Crystals that contain ruthenium: Young's modulus, longitudinal speed of sound, maximum zone-centre phonon frequency without LO shift and formation energy

This table collects calculated Young's modulus, longitudinal speed of sound, maximum zone-centre phonon frequency without LO shift and formation energy for 10 crystals that contain ruthenium, obtained with MACE-MPA-0 as implemented in MACE 0.3.16.

| crystal | structure | Young's modulus (GPa) | longitudinal speed of sound (km/s) | max. phonon at Γ, no LO shift (cm⁻¹) | formation energy (eV/atom) |
|---|---|---|---|---|---|
| Ta2FeRu | P4/mmm | 179.17 | 4.70 | 174 | −0.2648 |
| NbCoIrRu | Pmmm | 329.65 | 5.86 | 200 | −0.2923 |
| TaNbRuW | F-43m | 300.84 | 5.80 | 229 | −0.1317 |
| RuGe2 | Cmce | 98.04 | 4.74 | 236 | −0.1399 |
| VRuSi | half-Heusler | 154.57 | 6.44 | 292 | −0.3594 |
| CaRu2AsP | I4mm | 128.38 | 4.93 | 309 | −0.7986 |
| Al5CoRu4 | P4/mmm | 293.70 | 6.80 | 331 | −0.6521 |
| Al3NiRhRu | P4mm | 262.54 | 6.67 | 345 | −0.8237 |
| Al6CoRh3Ru2 | Pmmm | 309.11 | 6.91 | 357 | −0.8915 |
| RuMoSiC | P3m1 | 224.07 | 6.29 | 421 | −0.0863 |

There is a tendency for the longitudinal speed of sound to be higher where the maximum zone-centre phonon frequency without LO shift is higher. One case against the tendency: RuMoSiC, with a higher maximum zone-centre phonon frequency without LO shift than Al5CoRu4 (421 cm⁻¹ against 331 cm⁻¹), has a longitudinal speed of sound of 6.29 km/s, which is lower than the 6.80 km/s of Al5CoRu4.

Likewise, the pair of RuGe2 and NbCoIrRu does not follow the pattern, since RuGe2 has the higher maximum zone-centre phonon frequency without LO shift (236 cm⁻¹ against 200 cm⁻¹) while its longitudinal speed of sound (4.74 km/s) is lower than that of NbCoIrRu (5.86 km/s). Split by whether they contain aluminium, the crystals give mean values of longitudinal speed of sound of 6.79 km/s for the 3 that do and 5.54 km/s for those that do not. These results say nothing about whether each crystal can be made. Several exist only on paper.